## Values of minimum direct gaps for crystals of four elements

The following 13 crystals of four elements are shown with minimum direct gaps. The calculations used r2SCAN+rVV10 and were run in VASP. Before these calculations, all crystal structures had been relaxed with rev-vdW-DF2. Unlike the other values, the mean atomic mass follows directly from the formula.

| crystal | structure | mean atomic mass (u) | minimum direct gap (eV) |
|---|---|---|---|
| BeCdH2F2 | Cmmm | 26.91 | 3.720 |
| NbInPb2O6 | Pmm2 | 71.81 | 2.870 |
| AlGaBN3 | Cmcm | 24.92 | 2.762 |
| HgWSeO6 | P-42_1m | 62.16 | 2.679 |
| HfSnSeS3 | P3m1 | 78.73 | 1.884 |
| NbPb2BiO6 | Pmm2 | 81.23 | 1.882 |
| TaAlPb2O6 | P4/mmm | 71.83 | 1.827 |
| TiPbSO2 | Pmm2 | 63.83 | 1.369 |
| YAlB2N4 | P3m1 | 24.19 | 1.159 |
| W3MoTe4Se4 | Pm | 122.81 | 1.031 |
| Mo4Te5SeS2 | Pm | 97.07 | 0.946 |
| HgPbSeS | R3m | 129.71 | 0.896 |
| GeBi2Sb2Te7 | P-3m1 | 135.61 | 0.375 |

Most pairs of crystals follow one pattern. The one with the higher mean atomic mass has the smaller minimum direct gap. This does not hold for NbInPb2O6 and YAlB2N4. NbInPb2O6 has the higher mean atomic mass of the two, 71.81 u against 24.19 u. Its minimum direct gap of 2.870 eV is larger than the 1.159 eV of YAlB2N4. Of these crystals, BeCdH2F2 has the largest minimum direct gap, at 3.720 eV. GeBi2Sb2Te7 has the smallest minimum direct gap, at 0.375 eV. Of these crystals, 3 contain tellurium. Their mean minimum direct gap is 0.784 eV, against 2.105 eV for the others.